In the following table, 7 crystals of space group Cmm2 are compared by their lattice parameter b, lattice parameter a, density and maximum atomic spin moment. These values come from calculations with r2SCAN in VASP.

```
crystal     b (Å)  a (Å)  density (g/cm³)  max. spin moment of an atom (μB)
Ti2NbVO8    6.565   6.53             4.74                              1.69
Hf2NbVO8    6.728   6.69             7.40                              1.81
Hf2TiNbO8   6.761   6.70             7.31                              0.59
Zr2NbVO8    6.783   6.72             5.25                              1.80
FeCu3Se2S2  7.799   7.55             4.87                              3.03
HfTiV2S8    8.224   8.21             4.13                              1.46
HfTiV2Se8   8.657   8.63             5.82                              1.72
```

FeCu3Se2S2 has the largest maximum atomic spin moment in the table (3.03 μB), while the smallest maximum atomic spin moment belongs to Hf2TiNbO8 (0.59 μB). Comparing the maximum atomic spin moment with the density does not show a clear pattern in this table. For Ti2NbVO8 1.69 μB, Zr2NbVO8 1.80 μB, Hf2NbVO8 1.81 μB, where only one element is replaced by the next one down its group, the maximum atomic spin moment goes up with each step.